Crystals of three elements and their calculated entropy at 298 K and elastic constant C44

For 17 crystals of three elements, the entropy at 298 K and elastic constant C44 were calculated with PET-OMAD-S, using UPET, and are collected in the table that follows.

| crystal | structure | entropy at 298 K (J/(K·mol of atoms)) | C44 (GPa) |
|---|---|---|---|
| Ta2MoN3 | P-6m2 | 18.66 | 169.3 |
| GaAl3N4 | I-42m | 12.24 | 157.3 |
| HfCo2Si2 | I4/mmm | 24.38 | 111.3 |
| ZrHfN2 | P4/mmm | 20.72 | 106.2 |
| SrPd2Si2 | I4/mmm | 32.81 | 59.0 |
| Ga3AsP2 | P3m1 | 29.29 | 37.5 |
| Zn4Te3Se | P-43m | 40.05 | 32.3 |
| AlInP2 | R3m | 26.92 | 29.3 |
| TlCuSe2 | I-42d | 43.16 | 26.8 |
| SrIn2H2 | P-3m1 | 30.91 | 25.4 |
| LiGaSe2 | I-42d | 33.08 | 25.2 |
| NaAlGe | half-Heusler | 30.60 | 24.5 |
| BaCd2As2 | P-3m1 | 43.74 | 23.5 |
| Ca2PI | R-3m | 37.06 | 19.1 |
| NbCu3Te4 | P-43m | 40.04 | 17.1 |
| Cd2SeS | P3m1 | 40.08 | 13.5 |
| KLiTe | P4/nmm | 38.61 | 11.1 |

The highest elastic constant C44 in the table belongs to Ta2MoN3 (169.3 GPa), the lowest to KLiTe (11.1 GPa). A general tendency may be observed here: the higher the elastic constant C44, the lower, as a rule, the entropy at 298 K.

One exception is Zn4Te3Se. Its elastic constant C44 of 32.3 GPa exceeds the 24.5 GPa of NaAlGe, while its entropy at 298 K, at 40.05 J/(K·mol of atoms), is higher than that of NaAlGe, at 30.60 J/(K·mol of atoms). A second exception is found in TlCuSe2 and Ca2PI: TlCuSe2 has the higher elastic constant C44 (26.8 GPa against 19.1 GPa), yet its entropy at 298 K of 43.16 J/(K·mol of atoms) is higher than that of Ca2PI, which is 37.06 J/(K·mol of atoms). The mean elastic constant C44 is 144.3 GPa among the 3 crystals that contain nitrogen and 32.5 GPa among the rest.